For 8 crystals of four elements, the density and volume per atom were calculated with PBEsol in GPAW. The results are given in the following table. The mean atomic mass is included for reference. It is determined by the formula, not by the calculations.

```
crystal,structure,density (g/cm³),mean atomic mass (u),volume per atom (Å³)
MgScGaC2,P-4m2,3.8,33,14.422
K2GaCuCl6,Fm-3m,3.1,42,22.767
Ti2TaNbC4,R3m,8.3,52,10.481
Zr2HfTiN4,I4/mmm,8.7,58,11.149
Ta3AlSi2C5,Cm,9.7,62,10.639
Y2GaInSe6,P-6m2,5.2,84,26.892
Cd2GeSnAs4,I-4,5.6,89,26.411
AlAu2BSe4,I-4,7.3,93,21.233
```

As a rule, though not without exceptions, the crystals with the larger volume per atom are those with the lower density. The tendency is not followed by Y2GaInSe6 and K2GaCuCl6. Here Y2GaInSe6 has the larger volume per atom, 26.892 Å³ compared with 22.767 Å³, while its density of 5.2 g/cm³ is higher than the value of 3.1 g/cm³ for K2GaCuCl6.

Y2GaInSe6 is denser than K2GaCuCl6 although it has the larger volume per atom. The reason is that its atoms are heavier on average, with a mean atomic mass of 84 u against 42 u. The 3 crystals that contain carbon have a mean volume per atom of 11.847 Å³, compared with 21.690 Å³ for the remaining crystals. At 26.892 Å³, the volume per atom of Y2GaInSe6 is the largest in this set. That of Ti2TaNbC4, at 10.481 Å³, is the smallest.

It should be kept in mind that these calculations do not show whether every crystal listed can be made. Some are known only on paper.